Table 1 lists the net spin moment per atom, electron affinity and ionisation energy of 8 films that contain oxygen, calculated at the r2SCAN level with the unnamed code. The crystal structures used here had previously been relaxed with PBE.

```
crystal            crystal structure                     film  net moment per atom (μB)  electron affinity (eV)  ionisation energy (eV)
Na5La3Dy2O10(110)                  –   8 Å, Dy at the surface                     0.500                   1.745                   3.105
Na5La3Sm2O10(110)                  –   8 Å, Sm at the surface                     0.500                   2.480                   3.486
NaFeO2(11-20)                   R-3m                    9.2 Å                     1.083                   2.978                   3.606
MgCoO2(100)                   Pmn2_1                    4.9 Å                     0.750                   3.248                   4.018
TiTaO4(110)                   I4_1md                    9.5 Å                     0.167                   4.310                   4.596
Mg3Zn4Co2O9(010)                   –  15 Å, Co at the surface                     0.333                   4.570                   5.314
TiVO4(010)                    Pmn2_1                    3.7 Å                     0.167                   4.737                   5.148
Ni2O3(0001)                     R-3c                    6.6 Å                     0.400                   5.527                   5.590
```

- Of all entries, Ni2O3(0001) has the largest electron affinity (5.527 eV) and Na5La3Dy2O10(110) the smallest (1.745 eV).
- A higher ionisation energy is, for most entries, accompanied by a larger electron affinity.
- For Mg3Zn4Co2O9(010) and TiVO4(010), the trend does not hold: the ionisation energy is 5.314 eV for Mg3Zn4Co2O9(010) and 5.148 eV for TiVO4(010), whereas the electron affinity is 4.570 eV and 4.737 eV, respectively, so the electron affinity of Mg3Zn4Co2O9(010) is smaller.